### Ionisation energy, electron affinity and band gap for a set of films that contain germanium

Below are 16 films that contain germanium with their ionisation energy, electron affinity and band gap. Each value was calculated in VASP with PBE. Structure relaxation was done with PBEsol prior to the calculations listed here.

```
crystal,crystal structure,film,ionisation energy (eV),electron affinity (eV),band gap (eV)
GeO2(101),rutile,4.8 Å,8.94,5.45,3.49
Si6Ge3C(010),Cm,7.5 Å,4.71,4.53,0.18
ZnGeP2(110),I-42d,3.8 Å,5.66,4.35,1.31
Ge2PNO(010),Cc,12.4 Å,5.64,4.31,1.33
Si3Ge2C(100),Imm2,3.6 Å,5.00,4.20,0.80
Ge3Sn2Te3Se2(010),Cm,6.3 Å,4.43,4.19,0.24
GePb4Te4Se(11-20),R3m,6.6 Å,4.55,4.05,0.50
Ge4SnTe5(010),Cm,4.2 Å,4.34,3.96,0.38
Ge2SnSe3(11-20),P3m1,4.0 Å,4.78,3.78,1.00
SiGeN2O(001),P2_1,14.4 Å,6.47,3.69,2.79
SiGe2Sn(10-10),P6_3mc,"3.6 Å, H-capped",4.80,3.60,1.21
SiGe(10-10),wurtzite,"10.2 Å, H-capped",4.42,3.59,0.83
SiGe4Sn(100),Imm2,"6.1 Å, H-capped",4.58,3.51,1.07
Si2Ge3Sn(100),I-4m2,"6.1 Å, H-capped",4.47,3.44,1.03
SiGeSn2(11-20),R3m,"4.3 Å, H-capped",4.91,3.18,1.73
SiGe3(10-10),P6_3mc,"3.4 Å, H-capped",4.87,3.15,1.72
```

The table shows a trend. Where the ionisation energy is higher, the band gap is mostly larger. One exception is Si6Ge3C(010). It has a higher ionisation energy than SiGe(10-10) (4.71 eV against 4.42 eV), but its band gap is smaller (0.18 eV against 0.83 eV).